Values of density of states near the Fermi level, Drude plasma energy and product of resistivity and mean free path in crystals of space group I4/mmm

The density of states near the Fermi level, Drude plasma energy and product of resistivity and mean free path in this table rest on calculations with r2SCAN in VASP and cover 6 crystals of space group I4/mmm.

| crystal | DOS within 0.2 eV of the Fermi level (states/eV per atom) | Drude plasma energy (eV) | resistivity × mean free path (×10⁻¹⁶ Ω m²) |
|---|---|---|---|
| W2Ge3 | 0.49 | 4.88 | 13.28 |
| TiAl2 | 0.48 | 4.98 | 12.47 |
| YC2 | 0.24 | 7.00 | 10.53 |
| Nb2VCN2 | 0.48 | 6.99 | 6.87 |
| YSi2 | 0.31 | 5.50 | 15.41 |
| Cu2AgPt | 0.26 | 6.55 | 10.94 |

The table shows a tendency for the Drude plasma energy to be lower when the density of states near the Fermi level is higher. One exception involves Nb2VCN2 and YSi2. The density of states near the Fermi level of Nb2VCN2 (0.48 states/eV per atom) exceeds that of YSi2 (0.31 states/eV per atom), while its Drude plasma energy (6.99 eV) is higher than that of YSi2 (5.50 eV). The density of states near the Fermi level ranges from 0.24 states/eV per atom for YC2 to 0.49 states/eV per atom for W2Ge3.